**Calculated distance to the site's neighbours and change in volume per atom for titanium-doped crystals**

Below are distance to the site's neighbours and change in volume per atom of 7 titanium-doped crystals. We calculated them with the unnamed plane-wave code at the HSE06 level.

| crystal | crystal structure | defect | mean distance to neighbours (Å) | change in volume (%) |
|---|---|---|---|---|
| BaMoO4 | I4_1/a | Ti-doped, cell of 24 atoms | 1.8302 | 0.98 |
| ZnWO4 | P2/c | Ti-doped, cell of 24 atoms | 1.9545 | 0.75 |
| GaCuSe2 | I-42d | Ti-doped, cell of 32 atoms | 2.5700 | 2.91 |
| Nb3Mo13 | Pm-3m | Ti-doped, cell of 32 atoms | 2.7516 | 0.13 |
| TaAl4Ir5 | P4/mmm | Ti-doped, cell of 40 atoms | 2.8446 | -0.19 |
| ZrTe | WC type | Ti-doped, cell of 36 atoms | 2.8513 | -0.62 |
| Nb3In | Pm-3n | Ti-doped, cell of 32 atoms | 3.0771 | 0.08 |

A larger distance to the site's neighbours mostly goes with a smaller change in volume per atom here. Compare Ti-doped GaCuSe2 (distance to the site's neighbours 2.5700 Å, change in volume per atom 2.91 %) with Ti-doped BaMoO4 (distance to the site's neighbours 1.8302 Å, change in volume per atom 0.98 %). Here the crystal with the larger distance to the site's neighbours has the larger change in volume per atom. The change in volume per atom ranges from -0.62 % for Ti-doped ZrTe to 2.91 % for Ti-doped GaCuSe2.